The elastic constant C44, bulk modulus, Poisson's ratio and Debye temperature given here for 9 crystals of space group F-43m came from PBEsol calculations run in the unnamed plane-wave code.

| crystal | C44 (GPa) | bulk modulus (GPa) | Poisson's ratio | elastic Debye temperature (K) |
|---|---|---|---|---|
| MnAlFeNi | 153.42 | 203.8 | 0.28 | 561.0 |
| CrCoRuSi | 133.80 | 261.5 | 0.36 | 450.7 |
| NbMnInCo | 99.15 | 204.5 | 0.31 | 427.9 |
| NbVMo2 | 61.87 | 236.6 | 0.34 | 405.9 |
| TiCu4Ag | 79.08 | 158.0 | 0.30 | 403.1 |
| MnCoIrSi | 120.97 | 254.2 | 0.35 | 403.1 |
| HfMnIrGe | 67.35 | 224.9 | 0.34 | 320.4 |
| TiAlCuW | 66.82 | 164.4 | 0.38 | 295.5 |
| LiInCo4Se8 | 42.46 | 80.9 | 0.32 | 285.1 |

A higher Debye temperature tended to go with a higher elastic constant C44 in this table. Not every pair followed it. NbVMo2 had a higher Debye temperature than HfMnIrGe (405.9 K against 320.4 K), but an elastic constant C44 of 61.87 GPa, which was lower than the 67.35 GPa of HfMnIrGe. The highest elastic constant C44 in the table belonged to MnAlFeNi (153.42 GPa), the lowest to LiInCo4Se8 (42.46 GPa). Although NbVMo2 and MnCoIrSi were close in Debye temperature, at 405.9 K and 403.1 K, their elastic constants C44 of 61.87 GPa and 120.97 GPa were clearly apart. The mean elastic constant C44 was 110.22 GPa for the 4 crystals that contain manganese and 76.81 GPa for the rest.